Calculated density of states near the Fermi level, work function and net spin moment per atom of films that contain cobalt

For 11 films that contain cobalt, the density of states near the Fermi level, work function and net spin moment per atom listed here were calculated with PBE, using GPAW 26.7.0. Before these calculations, the structures were relaxed with another method, PBEsol.

| crystal | crystal structure | film | DOS within 0.2 eV of the Fermi level (states/eV per atom) | work function (eV) | net moment per atom (μB) |
|---|---|---|---|---|---|
| FeCo(010) | Imma | 4.0 Å | 0.842 | 3.549 | 2.306 |
| FeCo3(110) | Pmmm | 4.0 Å | 1.011 | 3.485 | 1.950 |
| FeCo4(001) | C2/m | 5.3 Å | 1.151 | 3.522 | 1.908 |
| MnCo2Ge(110) | Heusler | 6.0 Å | 0.866 | 4.632 | 1.068 |
| Co3CuPd2(11-20) | – | 8 Å, Cu at the surface | 1.026 | 4.414 | 0.988 |
| Al2Co3Cu3(10-10) | R-3m | 4.7 Å | 0.758 | 4.412 | 0.449 |
| Ti2Co3Pt(110) | – | 12 Å, Pt at the surface | 0.809 | 4.879 | 0.193 |
| Co3W2Si4(111) | – | 9 Å, W at the surface | 0.466 | 4.298 | 0.142 |
| Al2CoCu(110) | – | 10 Å, Al at the surface | 0.478 | 4.713 | 0.081 |
| Co3Ni2Si10(110) | – | 10 Å, Ni at the surface | 0.452 | 4.724 | 0.041 |
| Al2CoAg(110) | – | 8 Å, Al at the surface | 0.484 | 4.690 | 0.000 |

As a rule, the density of states near the Fermi level tends to be higher where the net spin moment per atom is larger. One exception is FeCo(010): its net spin moment per atom is larger than that of Co3CuPd2(11-20) (2.306 μB against 0.988 μB), yet its density of states near the Fermi level, 0.842 states/eV per atom, is lower than that of Co3CuPd2(11-20), 1.026 states/eV per atom.

Averaged over the 3 crystals that contain iron, the net spin moment per atom comes to 2.055 μB, while the others average 0.370 μB. The net spin moment per atom ranges from 0.000 μB for Al2CoAg(110) to 2.306 μB for FeCo(010).